### Table of surface energy and mean nearest-neighbour distance for films that contain oxygen

The following 10 films that contain oxygen are shown with surface energy and mean nearest-neighbour distance. The calculations used SevenNet-0 and were run in SevenNet.

```
crystal        crystal structure    film  surface energy (J/m²)  mean nearest-neighbour distance (Å)
KLaHf2O6(100)               Imm2  11.7 Å                    1.0                                 2.13
SiO2(101)                 rutile   9.0 Å                    1.8                                 1.69
TiO2(001)               I4_1/amd  14.6 Å                    1.0                                 1.95
NaNbO3(11-20)                R3c   8.2 Å                    0.8                                 1.98
GaAgO2(10-10)               R-3m   4.3 Å                    1.5                                 2.00
MgZnO2(110)               P4/mmm   6.4 Å                    0.7                                 2.13
ScAlO3(001)                 C2/m  11.5 Å                    1.5                                 1.83
Y2Te2O(11-20)              P-6m2   4.0 Å                    0.5                                 2.60
Al2O3(11-20)                R-3c   7.2 Å                    1.7                                 1.83
AlInO3(10-10)           P6_3/mmc  11.3 Å                    0.8                                 1.93
```

The mean nearest-neighbour distance ranges from 1.69 Å for SiO2(101) to 2.60 Å for Y2Te2O(11-20). In general, the higher the surface energy, the smaller the mean nearest-neighbour distance. This does not hold for GaAgO2(10-10) and AlInO3(10-10). GaAgO2(10-10) has the higher surface energy of the two, 1.5 J/m² against 0.8 J/m². Its mean nearest-neighbour distance of 2.00 Å is larger than the 1.93 Å of AlInO3(10-10).